A table of formation energy and mean nearest-neighbour distance for crystals of space group P-6m2 that contain nitrogen

This table gives calculated formation energy and mean nearest-neighbour distance for 8 crystals of space group P-6m2 that contain nitrogen. The calculations used PBE and were run in SIESTA 5.4.2.

<table>
<tr><th>crystal</th><th>formation energy (eV/atom)</th><th>mean nearest-neighbour distance (Å)</th></tr>
<tr><td>ZrTaN2</td><td>−1.58</td><td>2.239</td></tr>
<tr><td>HfNb5N6</td><td>−1.41</td><td>2.222</td></tr>
<tr><td>HfMo2N3</td><td>−0.86</td><td>2.219</td></tr>
<tr><td>TaMoN2</td><td>−0.89</td><td>2.215</td></tr>
<tr><td>NbMoN2</td><td>−0.80</td><td>2.205</td></tr>
<tr><td>ZrTiN2</td><td>−1.83</td><td>2.204</td></tr>
<tr><td>ZrWN2</td><td>−0.97</td><td>2.122</td></tr>
<tr><td>ScGaN2</td><td>−1.12</td><td>2.068</td></tr>
</table>

Knowing the mean nearest-neighbour distance of a crystal in this table says little about its formation energy. The mean nearest-neighbour distance of NbMoN2 (2.205 Å) is close to that of ZrTiN2 (2.204 Å). Their formation energy, however, differs clearly, at −0.80 eV/atom against −1.83 eV/atom. The mean nearest-neighbour distance is largest for ZrTaN2 (2.239 Å) and smallest for ScGaN2 (2.068 Å).